Using VASP 6.6.1 at the PBE level, we calculated the density of states near the Fermi level and mean nearest-neighbour distance of 8 crystals of space group I-4m2 that contain carbon. The table summarizes the results. The mean atomic mass requires no calculation, as the formula determines it.

| crystal | mean atomic mass (u) | DOS within 0.2 eV of the Fermi level (states/eV per atom) | mean nearest-neighbour distance (Å) |
|---|---|---|---|
| Ta2Mo2CN | 96.6 | 0.469 | 2.1103 |
| Ti4AsC | 46.4 | 0.944 | 2.1827 |
| Ti4CS | 39.3 | 0.567 | 2.1517 |
| Si5Ge3C2 | 38.2 | 0.125 | 2.1561 |
| Ti4CN | 36.2 | 0.545 | 2.0772 |
| Si5Ge2C3 | 32.2 | 0.159 | 2.0616 |
| Si3GeC2 | 30.2 | 0.201 | 2.0023 |
| NbSi4C5 | 26.5 | 0.298 | 1.9237 |

A higher mean atomic mass mostly goes with a larger mean nearest-neighbour distance. Ta2Mo2CN departs from this trend: its mean atomic mass of 96.6 u exceeds the 38.2 u of Si5Ge3C2, yet its mean nearest-neighbour distance of 2.1103 Å is smaller than the 2.1561 Å of Si5Ge3C2. At the extremes of mean nearest-neighbour distance lie Ti4AsC, with 2.1827 Å, and NbSi4C5, with 1.9237 Å.